**Films that contain silicon: calculated work function and density of states near the Fermi level**

For 13 films that contain silicon, the work function and density of states near the Fermi level given below were obtained from LDA calculations performed in the unnamed plane-wave code.

| crystal | crystal structure | film | work function (eV) | DOS within 0.2 eV of the Fermi level (states/eV per atom) |
|---|---|---|---|---|
| Pd2Si(10-10) | P-62m | 11.1 Å | 5.1 | 0.254 |
| Si4Ge3C(010) | Cm | 9.2 Å | 4.9 | 0.265 |
| Ni4Si2GeSn(100) | – | 9 Å, Sn at the surface | 4.5 | 0.346 |
| Ni2SiGe(100) | – | 9 Å, Ge at the surface | 4.9 | 0.359 |
| RuSi(110) | CsCl type | 10.2 Å | 5.2 | 0.385 |
| NiPdSi2(010) | P2_1/m | 6.7 Å | 4.9 | 0.398 |
| NiPtSi2(010) | Pmc2_1 | 17.2 Å | 5.0 | 0.416 |
| WMoSi4(100) | Cmmm | 11.2 Å | 4.5 | 0.424 |
| NiSiAs(110) | half-Heusler | 9.9 Å | 5.0 | 0.454 |
| Ni4PtSi2Ge(100) | – | 9 Å, Pt at the surface | 5.3 | 0.479 |
| Ni4PdSi2Ge(100) | – | 9 Å, Pd at the surface | 5.1 | 0.489 |
| ZrTi2Ta3Si6(100) | – | 10 Å, Zr at the surface | 4.1 | 0.575 |
| LaNiSi(110) | I4_1md | 7.3 Å | 3.6 | 0.682 |

In this set, work function and density of states near the Fermi level do not appear to be related in any clear way. The density of states near the Fermi level ranges from 0.254 states/eV per atom for Pd2Si(10-10) to 0.682 states/eV per atom for LaNiSi(110).